## Summary of maximum shift of a host atom and defect formation energy for point defects in crystals that contain aluminium

For 10 point defects in crystals that contain aluminium, the maximum shift of a host atom and defect formation energy were calculated with PET-MAD-S 1.6, using UPET. The results are given in the table below.

| crystal | crystal structure | defect | max. shift of a host atom (Å) | defect formation energy (eV) |
|---|---|---|---|---|
| GaAlP2 | P-4m2 | Ga interstitial, cell of 33 atoms | 0.122 | 3.55 |
| Al6Ag | C2/m | Ag-on-Al antisite (next to 2 Ag and 10 Al), cell of 28 atoms | 0.036 | -0.03 |
| NbAlRu2 | Heusler | Al-on-Ru antisite, cell of 32 atoms | 0.041 | 1.31 |
| Al3Pd4Si | R3 | Al-on-Si antisite, cell of 32 atoms | 0.046 | -0.82 |
| AlIn3Sb3As | R3m | As-on-Al antisite, cell of 32 atoms | 0.164 | 0.52 |
| Al2CuRh | P4/mmm | Al vacancy, cell of 31 atoms | 0.106 | 1.66 |
| AlGa3In2N6 | Cm | Al interstitial, cell of 37 atoms | 1.046 | 4.92 |
| GaAlAs2 | C222 | Cu interstitial, cell of 25 atoms | 0.115 | 1.37 |
| AlGa5As6 | Cm | Al-on-Ga antisite (site 3 of 5), cell of 24 atoms | 0.006 | -0.33 |
| SrAl2Si2 | P-3m1 | Sr interstitial, cell of 31 atoms | 0.218 | 2.10 |

In most cases, a higher defect formation energy goes together with a larger maximum shift of a host atom. Compare the Al vacancy in Al2CuRh and the As-on-Al antisite in AlIn3Sb3As: the defect formation energy is higher for the Al vacancy in Al2CuRh (1.66 eV as opposed to 0.52 eV), yet the maximum shift of a host atom of the Al vacancy in Al2CuRh is smaller, at 0.106 Å against 0.164 Å. The largest maximum shift of a host atom in the table belongs to the Al interstitial in AlGa3In2N6 (1.046 Å), and the smallest belongs to the Al-on-Ga antisite in AlGa5As6 (0.006 Å).

All defects considered here are neutral. Their energies refer to atoms exchanged with the pure elements.